### Computed formation energy and maximum atomic spin moment of crystals that contain nickel

What you see in the table are the formation energy and maximum atomic spin moment of 17 crystals that contain nickel, calculated with PBE using VASP. The mean atomic mass is just the formula's atomic masses averaged, so it is not an output of the calculations.

```
crystal       structure  formation energy (eV/atom)  mean atomic mass (u)  max. spin moment of an atom (μB)
Zr4NiMo           F-43m                      -0.203                 86.59                              0.00
La2NiO4            Cmce                      -2.622                 57.22                              1.02
CaNi6As4          P-6m2                      -0.423                 62.90                              0.00
Mn2NiMo            R-3m                       0.081                 66.13                              1.24
La4Ni13C4          Cmmm                      -0.278                 65.08                              0.00
Nb5Ni4As4          I4/m                      -0.529                 76.85                              0.00
LiNi3C            Pm-3m                      -0.089                 39.01                              0.19
Ti8Mn2NiCu       P4/mmm                      -0.155                 51.25                              0.01
Zr6Be15Ni8        Fm-3m                      -0.393                 39.73                              0.00
Zr2NiP2        P6_3/mmc                      -1.319                 60.62                              0.00
Fe12Ni8Sn3B6      Fm-3m                      -0.177                 53.82                              1.96
FeCo3Ni2P4           Pm                      -0.516                 47.39                              0.66
NiAsP4           Pna2_1                      -0.032                 42.92                              0.00
MnFe2Ni3           Pmma                      -0.025                 57.12                              2.65
NaNi3C           P6/mmm                       0.138                 42.22                              0.00
Ta6NbNi6C8         P6/m                       0.038                 77.47                              0.00
HfTiNi2O6            R3                      -2.193                 43.97                              1.56
```

Knowing the mean atomic mass of a crystal here doesn't let you guess its formation energy. There is no clear pattern between them.